This table holds calculated formation energy, volume per atom and density for 9 crystals of space group R3m. The method was rVV10, run in VASP 6.6.1. Mean atomic mass depends only on the formula. It is not a result of the calculations.

\begin{tabular}{lrrrr}
\hline
crystal & mean atomic mass (u) & formation energy (eV/atom) & volume per atom (Å³) & density (g/cm³) \\
\hline
ScInTe2Se & 99 & -0.764 & 29.9 & 5.494 \\
Sc2GeTe2Se2 & 82 & -1.061 & 27.3 & 4.997 \\
Ge4Se3S & 70 & -0.307 & 24.1 & 4.824 \\
GeSb2Te2Se2 & 104 & -0.184 & 30.1 & 5.740 \\
Ga2GeTe4 & 103 & -0.151 & 28.7 & 5.975 \\
MoTe2 & 117 & -0.169 & 26.8 & 7.259 \\
TaGeSnC & 96 & 0.328 & 20.7 & 7.690 \\
ZnPbTeSe & 120 & -0.288 & 33.3 & 5.970 \\
ZnS & 49 & -0.916 & 20.3 & 3.978 \\
\hline
\end{tabular}

The density tends to follow the formation energy. It is mostly higher where the formation energy is higher. Check Ge4Se3S and ScInTe2Se for yourself. Ge4Se3S has the higher formation energy (-0.307 eV/atom, against -0.764 eV/atom for ScInTe2Se), yet its density (4.824 g/cm³) is lower than that of ScInTe2Se (5.494 g/cm³). TaGeSnC has the highest formation energy in the table, at 0.328 eV/atom. Sc2GeTe2Se2 has the lowest, at -1.061 eV/atom.